Calculations with PET-OMat-S in UPET were carried out for 7 crystals of space group P-6m2, and the resulting shear modulus, formation energy and minimum optical phonon frequency are tabulated below.

```
crystal,shear modulus (GPa),formation energy (eV/atom),min. optical phonon at Γ (cm⁻¹)
Al5Co3Ir2,38.2,-0.006,29
CoNi4Pd5,58.0,0.084,33
Ti4ZnPbC2,71.1,-0.586,59
Ti4AlPbC2,91.1,-0.654,65
Fe5Ni,116.4,0.053,94
TaNb2P3,118.7,-0.967,137
Ti2BrN,101.6,-0.922,174
```

Where the minimum optical phonon frequency is higher, the shear modulus is usually higher too. An exception is Ti2BrN: its minimum optical phonon frequency is higher than that of Fe5Ni (174 cm⁻¹ against 94 cm⁻¹), yet its shear modulus is lower (101.6 GPa against 116.4 GPa). TaNb2P3 has the highest shear modulus of the table, 118.7 GPa, and Al5Co3Ir2 the lowest, 38.2 GPa.